### Table of minimum direct gap, lattice parameter a and effective hole mass for crystals of space group P3m1 that contain sulfur

Listed below are the minimum direct gap, lattice parameter a and effective hole mass of 11 crystals of space group P3m1 that contain sulfur. The numbers come from calculations with r2SCAN as the method and the unnamed code as the code.

| crystal | minimum direct gap (eV) | a (Å) | hole mass (mₑ) |
|---|---|---|---|
| Zn3HgSe2S2 | 1.18 | 3.969 | 0.3 |
| Mg3Zn3SeS5 | 2.46 | 3.937 | 0.5 |
| MgHgS2 | 1.16 | 4.109 | 0.4 |
| Zn5PbTe5S | 0.89 | 4.262 | 0.3 |
| MgCdS2 | 2.49 | 4.093 | 0.6 |
| Zn3CdSeS3 | 1.88 | 3.934 | 0.4 |
| Mg3Hg3SeS5 | 0.50 | 4.127 | 0.3 |
| Mg3Cd3SeS5 | 1.74 | 4.110 | 0.5 |
| Pb4TeSe2S | 1.36 | 5.217 | 0.5 |
| MgZn2CdS4 | 2.19 | 3.936 | 0.6 |
| MgCd5Se3S3 | 1.23 | 4.224 | 0.4 |

No crystal here exceeds MgCdS2 in minimum direct gap, which reaches 2.49 eV, and none falls below Mg3Hg3SeS5, which comes to 0.50 eV. The effective hole mass and the minimum direct gap move mostly in the same direction: a larger effective hole mass usually goes with a larger minimum direct gap. The effective hole mass of Pb4TeSe2S is larger than that of Zn3CdSeS3, 0.5 mₑ compared with 0.4 mₑ, and still its minimum direct gap is smaller: 1.36 eV for Pb4TeSe2S, 1.88 eV for Zn3CdSeS3. The series Mg3Zn3SeS5 2.46 eV, Mg3Cd3SeS5 1.74 eV, Mg3Hg3SeS5 0.50 eV replaces one element by the next one down its group at each step, and the minimum direct gap decreases every time. Splitting the table into the 3 crystals that contain mercury and the rest gives mean minimum direct gap values of 0.95 eV and 1.78 eV.